**Computed density and volume per atom of crystals that contain titanium**

Calculations with PET-OMat-S, run in UPET, gave the density and volume per atom of 8 crystals that contain titanium, which are listed in the table. The mean atomic mass in the table was not a result of the calculations but followed from the formula of each crystal.

| crystal | structure | density (g/cm³) | mean atomic mass (u) | volume per atom (Å³) |
|---|---|---|---|---|
| TiMoN2 | P6_3/mmc | 7.2 | 43.0 | 9.85 |
| HfTi2TaN4 | P2/m | 10.2 | 63.9 | 10.45 |
| HfTiO4 | Pmmm | 6.8 | 48.4 | 11.75 |
| BaCa2Ti3O9 | Cmmm | 4.6 | 33.7 | 12.21 |
| SrSc2TiO6 | R32 | 4.1 | 32.1 | 13.03 |
| TiVWC | P6_3mc | 9.2 | 73.7 | 13.32 |
| Ti2Ni2Si3Ge | Pm | 5.5 | 46.3 | 14.08 |
| ZrHfTi2Cr8 | P3m1 | 7.6 | 65.1 | 14.19 |

In this set, the density was highest for HfTi2TaN4, with 10.2 g/cm³, and lowest for SrSc2TiO6, with 4.1 g/cm³. Crystals with a higher density mostly had a higher mean atomic mass as well. Against this tendency, TiMoN2 had a higher density than HfTiO4 (7.2 g/cm³ against 6.8 g/cm³) but a mean atomic mass that was lower (43.0 u against 48.4 u). Although the atoms of HfTiO4 were heavier, it was the less dense of the two because they took up more room, with a volume per atom of 11.75 Å³ against 9.85 Å³ for TiMoN2. Among the crystals in the table, 3 contain oxygen. Their mean density came to 5.2 g/cm³, while the remaining crystals averaged 7.9 g/cm³.